**Calculated density of states near the Fermi level, outward shift of the neighbours, defect formation energy and maximum shift of a host atom of germanium vacancies**

The table below lists the density of states near the Fermi level, outward shift of the neighbours, defect formation energy and maximum shift of a host atom of 15 germanium vacancies. All values were calculated with r2SCAN in the unnamed plane-wave code.

<table>
<tr><th>crystal</th><th>crystal structure</th><th>defect</th><th>DOS within 0.4 eV of the Fermi level (states/eV per atom)</th><th>mean outward shift of neighbours (Å)</th><th>defect formation energy (eV)</th><th>max. shift of a host atom (Å)</th></tr>
<tr><td>WMoSi3Ge</td><td>Amm2</td><td>Ge vacancy, cell of 35 atoms</td><td>0.29</td><td>-0.06</td><td>2.078</td><td>0.2</td></tr>
<tr><td>TiVSi2Ge2</td><td>F222</td><td>Ge vacancy, cell of 35 atoms</td><td>0.41</td><td>-0.07</td><td>1.170</td><td>0.3</td></tr>
<tr><td>TiWSiGe</td><td>Pmm2</td><td>Ge vacancy (next to 2 Ge, 4 Si, 4 Ti and 2 W), cell of 31 atoms</td><td>0.49</td><td>-0.06</td><td>1.964</td><td>0.1</td></tr>
<tr><td>Si3GeC2</td><td>Cmc2_1</td><td>Ge vacancy, cell of 23 atoms</td><td>0.14</td><td>-0.19</td><td>1.559</td><td>0.3</td></tr>
<tr><td>TiGe2</td><td>Fddd</td><td>Ge vacancy, cell of 35 atoms</td><td>0.44</td><td>-0.05</td><td>1.429</td><td>0.2</td></tr>
<tr><td>WSiGe</td><td>Cm</td><td>Ge vacancy (next to 2 Ge, 3 Si and 5 W), cell of 35 atoms</td><td>0.29</td><td>-0.05</td><td>1.622</td><td>0.2</td></tr>
<tr><td>Si2GeSnC2</td><td>I-4m2</td><td>Ge vacancy, cell of 53 atoms</td><td>0.09</td><td>-0.22</td><td>-0.055</td><td>0.4</td></tr>
<tr><td>SiGe2Pb</td><td>P3m1</td><td>Ge vacancy (next to 1 Pb and 3 Si), cell of 31 atoms</td><td>0.27</td><td>-0.51</td><td>0.889</td><td>2.1</td></tr>
<tr><td>Si4Ge3Sn</td><td>P3m1</td><td>Ge vacancy (site 2 of 3), cell of 31 atoms</td><td>0.12</td><td>-0.09</td><td>2.708</td><td>0.2</td></tr>
<tr><td>Nb5Ge3B</td><td>P6_3/mcm</td><td>Ge vacancy, cell of 35 atoms</td><td>0.47</td><td>-0.03</td><td>2.983</td><td>0.1</td></tr>
<tr><td>LaCu2Ge2</td><td>I4/mmm</td><td>Ge vacancy, cell of 24 atoms</td><td>0.34</td><td>-0.12</td><td>2.308</td><td>0.2</td></tr>
<tr><td>Hf3Ge2</td><td>P4/mbm</td><td>Ge vacancy, cell of 29 atoms</td><td>0.65</td><td>-0.02</td><td>1.539</td><td>0.1</td></tr>
<tr><td>TiSiGe</td><td>Fdd2</td><td>Ge vacancy, cell of 35 atoms</td><td>0.43</td><td>-0.05</td><td>1.992</td><td>0.2</td></tr>
<tr><td>Ge3Sn</td><td>P3m1</td><td>Ge vacancy (next to 4 Ge), cell of 35 atoms</td><td>0.17</td><td>-0.59</td><td>1.426</td><td>2.2</td></tr>
<tr><td>Si5Ge3SnC3</td><td>Cm</td><td>Ge vacancy (site 2 of 3), cell of 23 atoms</td><td>0.16</td><td>-0.56</td><td>0.607</td><td>2.2</td></tr>
</table>

In general, the density of states near the Fermi level tends to be higher where the outward shift of the neighbours is larger. This is a tendency, not a strict rule. The trend does not hold everywhere. Compared with the Ge vacancy in SiGe2Pb, the Ge vacancy in Si4Ge3Sn has a larger outward shift of the neighbours (-0.09 Å against -0.51 Å), but its density of states near the Fermi level is lower (0.12 states/eV per atom against 0.27 states/eV per atom). A second case of this kind is given by the Ge vacancy in Si2GeSnC2 and the Ge vacancy in Ge3Sn. The outward shift of the neighbours is -0.22 Å for the Ge vacancy in Si2GeSnC2 and -0.59 Å for the Ge vacancy in Ge3Sn, so it is larger for the Ge vacancy in Si2GeSnC2. The density of states near the Fermi level, however, is 0.09 states/eV per atom for the Ge vacancy in Si2GeSnC2 and 0.17 states/eV per atom for the Ge vacancy in Ge3Sn, which means that it is lower for the Ge vacancy in Si2GeSnC2. The defect energies are given for neutral defects, with atoms exchanged with the pure elements.